The table below contains 6 crystals that contain magnesium, together with their band gap and mean nearest-neighbour distance as calculated in CP2K 2026.2 with PBE. With PBE, calculated band gaps are generally smaller than the measured ones.

```
crystal      structure  band gap (eV)  mean nearest-neighbour distance (Å)
Mg2ZrTiO6           R3            3.8                               1.9892
MgO        zinc blende            3.1                               2.0167
MgTi2PbO6         I4mm            2.2                               1.9476
Mg3SeS2           Immm            2.0                               2.6361
Mg2TeS           P-4m2            1.7                               2.5907
MgCd5As4         P-42m            0.0                               2.7797
```

In most cases, the crystals with a larger mean nearest-neighbour distance are those with a smaller band gap. An exception is found in Mg2ZrTiO6 and MgTi2PbO6: although the mean nearest-neighbour distance of Mg2ZrTiO6 is larger (1.9892 Å against 1.9476 Å), its band gap is larger than that of MgTi2PbO6 (3.8 eV against 2.2 eV). The mean nearest-neighbour distance ranges from 1.9476 Å for MgTi2PbO6 to 2.7797 Å for MgCd5As4.